Calculated values for crystals that contain barium, bulk modulus, mean nearest-neighbour distance, shear modulus and formation energy

Using PET-OMAD-S in UPET 0.3.1, we computed the bulk modulus, mean nearest-neighbour distance, shear modulus and formation energy of 14 crystals that contain barium. The table summarizes what came out.

```
crystal        structure  bulk modulus (GPa)  mean nearest-neighbour distance (Å)  shear modulus (GPa)  formation energy (eV/atom)
Ba3Sr              Fm-3m                 9.0                               4.1801                    5                        0.00
BaSr3              Fm-3m                10.4                               4.0965                    6                        0.00
BaGe2Pb             C2/m                37.2                               2.9841                   16                       −0.30
BaHfAg2Sb4          P4mm                59.9                               2.9667                   25                       −0.41
BaNbAg2Sb4          P4mm                59.3                               2.9219                   13                       −0.24
BaAgAs             P-6m2                48.9                               2.9021                   27                       −0.75
BaMgAgGe2          I-4m2                54.0                               2.7952                   36                       −0.45
BaLaAl2Si2          P6mm                50.0                               2.7823                   33                       −0.38
BaLaAl8             Cmmm                57.1                               2.7728                   17                       −0.23
BaSrPt2As2         P-6m2                73.0                               2.7649                   25                       −0.96
Ba3Pd6Sb2AsP3         Cm                57.5                               2.6557                   26                       −0.75
BaSrPd4P4           C2/m               108.8                               2.5388                   48                       −0.85
BaAl2C2            P-3m1               103.8                               2.2776                   76                        0.01
BaBC7               Amm2               126.4                               1.6113                   83                       −0.17
```

The table shows an inverse tendency between shear modulus and mean nearest-neighbour distance. A higher shear modulus mostly comes with a smaller mean nearest-neighbour distance. When BaAgAs and BaLaAl8 are compared, the tendency is reversed: BaAgAs has the higher shear modulus, 27 GPa against 17 GPa, yet its mean nearest-neighbour distance is larger, 2.9021 Å against 2.7728 Å. Of the crystals listed, Ba3Sr has the largest mean nearest-neighbour distance (4.1801 Å) and BaBC7 has the smallest mean nearest-neighbour distance (1.6113 Å).